The table lists the density, elastic constant C44 and mean nearest-neighbour distance of 8 crystals of three elements, calculated with PET-OMat-S in UPET 0.3.1.

| crystal | structure | density (g/cm³) | C44 (GPa) | mean nearest-neighbour distance (Å) |
|---|---|---|---|---|
| ScZrIr4 | F-43m | 14.76 | 127.02 | 2.7676 |
| CoIrW6 | Pm-3 | 18.23 | 81.31 | 2.5422 |
| NbAl3Mo4 | P4/mmm | 7.27 | 76.42 | 2.6537 |
| Nb6ZnNi | Pm-3 | 8.31 | 45.13 | 2.6255 |
| SnPbSe2 | R-3m | 6.95 | 38.39 | 3.0520 |
| CaRuO3 | cubic perovskite | 5.23 | 38.15 | 2.1198 |
| Al4AsP3 | P6_3mc | 2.66 | 38.07 | 2.3950 |
| Nb2Se8I | I422 | 4.97 | 1.63 | 2.5380 |

Crystals with a higher density tend to have a higher elastic constant C44. A deviation: CoIrW6 has density 18.23 g/cm³ and elastic constant C44 81.31 GPa, while ScZrIr4 has density 14.76 g/cm³ and elastic constant C44 127.02 GPa. Although the density of CoIrW6 is higher, its elastic constant C44 is lower. Of the crystals listed, ScZrIr4 has the highest elastic constant C44 (127.02 GPa) and Nb2Se8I the lowest (1.63 GPa).